The table lists the Fermi velocity and density of states near the Fermi level of 12 crystals that contain silicon, calculated with PBEsol in ABINIT.

\begin{tabular}{lrrr}
\hline
crystal & structure & mean Fermi velocity (×10⁵ m/s) & DOS within 0.2 eV of the Fermi level (states/eV per atom) \\
\hline
TiTaSi & P3m1 & 3.18 & 0.9 \\
MoSi2 & fluorite & 4.27 & 0.8 \\
TiNbSiC & R3m & 4.28 & 0.6 \\
SrCdSi & P-6m2 & 4.33 & 0.4 \\
WSi & CsCl type & 4.76 & 1.1 \\
WSiGe & I4mm & 4.99 & 0.2 \\
TaWSi & P3m1 & 5.13 & 0.6 \\
HfSi & Cmmm & 5.28 & 0.4 \\
Si3C & P3m1 & 5.58 & 0.2 \\
BaSi2 & P-3m1 & 5.84 & 0.4 \\
CaSi2 & CdI2 type & 6.50 & 0.2 \\
SiSnPbC & P3m1 & 7.84 & 0.3 \\
\hline
\end{tabular}

On the whole, the density of states near the Fermi level tends to be lower where the Fermi velocity is higher. Compare BaSi2 and WSiGe: the Fermi velocity is higher for BaSi2 (5.84 ×10⁵ m/s as opposed to 4.99 ×10⁵ m/s), yet the density of states near the Fermi level of BaSi2 is higher, at 0.4 states/eV per atom against 0.2 states/eV per atom.